## Films with (11-20) faces: density of states near the Fermi level and mean nearest-neighbour distance from calculation

We calculated the density of states near the Fermi level and mean nearest-neighbour distance of 8 films with (11-20) faces using PBEsol as implemented in the unnamed plane-wave code. The table below collects the values.

```
crystal,crystal structure,film,DOS within 0.2 eV of the Fermi level (states/eV per atom),mean nearest-neighbour distance (Å)
LiTiO2(11-20),R-3m,4.3 Å,0.2,1.92
V2C(11-20),CdI2 type,7.1 Å,1.0,1.96
ZrTiNbN3(11-20),P3m1,7.7 Å,0.5,2.06
NbS(11-20),NiAs type,8.1 Å,0.8,2.42
GaAl3As4(11-20),P-3m1,9.3 Å,0.4,2.46
TiSe(11-20),NiAs type,5.0 Å,1.0,2.48
AlCu(11-20),WC type,11.0 Å,0.3,2.48
Pd2Te3(11-20),R-3,10.6 Å,0.5,2.64
```

The mean nearest-neighbour distance ranged from 1.92 Å for LiTiO2(11-20) to 2.64 Å for Pd2Te3(11-20). The mean nearest-neighbour distances did not follow the densities of states near the Fermi level in any evident way.